## Calculation results for calcium-doped crystals, distance to the site's neighbours and density of states near the Fermi level

Calculations with r2SCAN in VASP gave the distance to the site's neighbours and density of states near the Fermi level of 7 calcium-doped crystals. These values are collected in the table.

```
crystal   crystal structure                      defect  mean distance to neighbours (Å)  DOS within 0.4 eV of the Fermi level (states/eV per atom)
YC2                  I4/mmm  Ca-doped, cell of 24 atoms                             2.68                                                        0.2
WSi2                 I4/mmm  Ca-doped, cell of 27 atoms                             2.72                                                        0.2
LaBC                   I4mm  Ca-doped, cell of 24 atoms                             2.92                                                        0.4
YB6                   Pm-3m  Ca-doped, cell of 28 atoms                             3.01                                                        0.1
K2AuBr4              P4/mmm  Ca-doped, cell of 28 atoms                             3.12                                                        0.3
LaPd2Sb2             P4/nmm  Ca-doped, cell of 30 atoms                             3.59                                                        0.4
BaMg2              P6_3/mmc  Ca-doped, cell of 36 atoms                             3.84                                                        0.8
```

Ca-doped BaMg2 has the largest distance to the site's neighbours in the table, at 3.84 Å. Ca-doped YC2 has the smallest, at 2.68 Å. In most pairs of crystals, the one with the higher density of states near the Fermi level also has the larger distance to the site's neighbours. Check Ca-doped YC2 and Ca-doped YB6 for yourself. Ca-doped YC2 has the higher density of states near the Fermi level (0.2 states/eV per atom, against 0.1 states/eV per atom for Ca-doped YB6), yet its distance to the site's neighbours (2.68 Å) is smaller than that of Ca-doped YB6 (3.01 Å).